# Calculated outward shift of the neighbours and defect formation energy of point defects in crystals that contain oxygen

Calculated outward shift of the neighbours and defect formation energy (method MACE-MPA-0, code MACE) are tabulated for 11 point defects in crystals that contain oxygen.

```
crystal,crystal structure,defect,mean outward shift of neighbours (Å),defect formation energy (eV)
Na4SnO4,P-1,"O vacancy (site 3 of 4), cell of 35 atoms",-0.23,3.27
RhIrO4,Cmmm,"O vacancy (next to 1 Ir and 2 Rh), cell of 23 atoms",-0.02,3.44
Mg2GeSnO6,R3,"Sn-on-Mg antisite (site 2 of 2), cell of 40 atoms",-0.01,4.23
MgIn4CdO8,F-43m,"O vacancy (next to 1 Cd and 3 In), cell of 27 atoms",-0.14,4.28
K3NdP2O8,P2_1/m,"O vacancy (site 6 of 6), cell of 27 atoms",-0.16,5.01
HfTiO4,I-4m2,"O vacancy (next to 1 Hf and 2 Ti), cell of 29 atoms",0.29,5.08
MgZn2O3,Cmc2_1,"O vacancy (next to 3 Mg and 1 Zn), cell of 23 atoms",-0.10,5.99
NbInSi2O8,I-4m2,"Si vacancy (site 2 of 2), cell of 35 atoms",0.06,13.35
SrTiO3,cubic perovskite,"Ti vacancy, cell of 34 atoms",0.10,14.28
HfSiO4,I4_1/amd,"Si vacancy, cell of 35 atoms",0.05,14.72
KTaO3,P4/mmm,"Ta vacancy, −1% biaxial strain in the (001) plane, cell of 29 atoms",0.10,17.32
```

The O vacancy in HfTiO4 has the largest outward shift of the neighbours in the table (0.29 Å), and the O vacancy in Na4SnO4 has the smallest outward shift of the neighbours (−0.23 Å). A larger outward shift of the neighbours mostly goes with a higher defect formation energy. The O vacancy in HfTiO4 has a larger outward shift of the neighbours than the Si vacancy in HfSiO4, 0.29 Å against 0.05 Å, but a lower defect formation energy, 5.08 eV against 14.72 eV. This runs against the trend. All defects are neutral. Energies refer to exchange of atoms with the pure elements.